# Calculated density and volume per atom for crystals that contain tantalum

The table lists the density and volume per atom of 7 crystals that contain tantalum, as calculated with r2SCAN in VASP 6.6.1. The mean atomic mass column follows directly from the formula, not from the calculations. The calculations do not indicate whether each crystal can be made, and some of those listed exist only on paper.

| crystal | structure | mean atomic mass (u) | density (g/cm³) | volume per atom (Å³) |
|---|---|---|---|---|
| Li5TaO5 | C2/m | 26.9 | 4.6 | 9.64 |
| K2TaNbO6 | R3m | 44.8 | 5.8 | 12.87 |
| TaV2CN2 | Amm2 | 53.8 | 9.3 | 9.57 |
| TaWO4 | P-42_1m | 71.5 | 10.3 | 11.53 |
| Ta5Pt3Si8 | Pm | 107.2 | 11.8 | 15.08 |
| Ta5NbC2N4 | Cm | 89.8 | 12.8 | 11.67 |
| TiTa7 | P2/m | 164.3 | 15.2 | 17.98 |

The volume per atom ranges from 9.57 Å³ for TaV2CN2 to 17.98 Å³ for TiTa7. The volume per atom mostly increases along with the mean atomic mass. An exception is TaWO4: its mean atomic mass is higher than that of K2TaNbO6 (71.5 u against 44.8 u), yet its volume per atom is smaller (11.53 Å³ against 12.87 Å³).